## Minimum direct gap and electron affinity of films with (11-20) faces

I ran vdW-DF-cx calculations in VASP 6.6.1 for 6 films with (11-20) faces. The table gives the resulting minimum direct gap and electron affinity for each of them. All calculations start from structures relaxed with another method, PBE.

| crystal | crystal structure | film | minimum direct gap (eV) | electron affinity (eV) |
|---|---|---|---|---|
| MgSnAs2(11-20) | R3m | 4.3 Å | 1.29 | 4.2 |
| AlGa2Sb2As(11-20) | P3m1 | 4.3 Å | 1.47 | 3.9 |
| AlIn2P3(11-20) | P3m1 | 8.2 Å | 1.52 | 4.1 |
| SrMgTeSe(11-20) | R3m | 8.7 Å | 1.76 | 2.9 |
| LaYO3(11-20) | P3m1 | 7.6 Å | 2.68 | 1.9 |
| BaGeF6(11-20) | R-3m | 11.2 Å | 5.54 | 3.5 |

Crystals with a larger electron affinity mostly have a smaller minimum direct gap. Among the exceptions I count AlIn2P3(11-20) and AlGa2Sb2As(11-20). Here the crystal with the larger electron affinity, AlIn2P3(11-20) (4.1 eV against 3.9 eV), has the larger minimum direct gap (1.52 eV against 1.47 eV). The electron affinity ranges from 1.9 eV for LaYO3(11-20) up to 4.2 eV for MgSnAs2(11-20).